Below are phonon-limited resistivity at 300 K, electron mean free path at 300 K and volume per atom of 10 crystals that contain silicon, calculated with PBEsol using the unnamed code.

```json
[
  {"crystal": "Ru2SiGe (P4/mmm)", "resistivity from phonons at 300 K (μΩ cm)": 5, "electron mean free path at 300 K (nm)": 34, "volume per atom (Å³)": 12.91},
  {"crystal": "TiTaSi3Ge (C2)", "resistivity from phonons at 300 K (μΩ cm)": 13, "electron mean free path at 300 K (nm)": 19, "volume per atom (Å³)": 14.43},
  {"crystal": "ZrTiSi4 (F222)", "resistivity from phonons at 300 K (μΩ cm)": 13, "electron mean free path at 300 K (nm)": 11, "volume per atom (Å³)": 15.07},
  {"crystal": "YSi2 (R-3m)", "resistivity from phonons at 300 K (μΩ cm)": 15, "electron mean free path at 300 K (nm)": 11, "volume per atom (Å³)": 20.39},
  {"crystal": "NiPtSiGe (Pmn2_1)", "resistivity from phonons at 300 K (μΩ cm)": 18, "electron mean free path at 300 K (nm)": 9, "volume per atom (Å³)": 14.11},
  {"crystal": "LaSi2 (I4_1/amd)", "resistivity from phonons at 300 K (μΩ cm)": 20, "electron mean free path at 300 K (nm)": 6, "volume per atom (Å³)": 21.03},
  {"crystal": "Ti4AlSiN2 (P-6m2)", "resistivity from phonons at 300 K (μΩ cm)": 21, "electron mean free path at 300 K (nm)": 7, "volume per atom (Å³)": 12.44},
  {"crystal": "LaIr2Si2 (I4/mmm)", "resistivity from phonons at 300 K (μΩ cm)": 22, "electron mean free path at 300 K (nm)": 9, "volume per atom (Å³)": 17.23},
  {"crystal": "TiSi (rock salt)", "resistivity from phonons at 300 K (μΩ cm)": 50, "electron mean free path at 300 K (nm)": 8, "volume per atom (Å³)": 15.98},
  {"crystal": "V3WSi2 (Fmm2)", "resistivity from phonons at 300 K (μΩ cm)": 65, "electron mean free path at 300 K (nm)": 2, "volume per atom (Å³)": 13.29}
]
```

The largest volume per atom belongs to LaSi2 (21.03 Å³) and the smallest to Ti4AlSiN2 (12.44 Å³). In this set, the phonon-limited resistivity at 300 K shows no clear trend with the volume per atom. For the 3 entries that contain germanium, the volume per atom averages 13.82 Å³. The remaining ones average 16.49 Å³.